## The minimum direct gaps of crystals that contain zinc

Using GPAW 26.7.0 with PW91, the minimum direct gaps were calculated for 13 crystals that contain zinc, and the results are gathered in the table. We used crystal structures relaxed earlier with PBE. The mean atomic mass in the table requires no calculation, since it follows from the formula.

```
crystal	mean atomic mass (u)	minimum direct gap (eV)
Na2ZnO2 (P2_1/c)	28.67	1.5
MgZnO2 (Pmc2_1)	30.42	2.1
MgZnO2 (P3m1)	30.42	1.6
Mg3Zn4CdO8 (Pm)	35.93	1.3
Mg2ZnCdO4 (P4/mmm)	36.30	2.1
MgZn3Se2S2 (P3m1)	55.31	1.4
CdZnS2 (P6_3mc)	60.48	1.3
ZnCd2SeS2 (Imm2)	72.22	0.9
Zn2TeSe (R3m)	84.33	0.5
ZnCd5Se5S (Pm)	87.86	0.5
MgZn2CdTe4 (Pmm2)	97.23	1.1
ZnCd2Te3 (P3m1)	112.17	0.5
ZnCd3Te4 (Cm)	114.13	0.7
```

Broadly, crystals with a larger minimum direct gap tend to have a lower mean atomic mass. Mg2ZnCdO4 does not fit this tendency: its minimum direct gap is larger than that of Na2ZnO2 (2.1 eV against 1.5 eV), yet its mean atomic mass is higher (36.30 u against 28.67 u). Splitting the table helps here: the 5 crystals that contain oxygen average 1.7 eV in minimum direct gap, the remaining ones 0.9 eV.

Calculations of this kind do not tell us whether all of these crystals can actually be made, and some of them exist only on paper.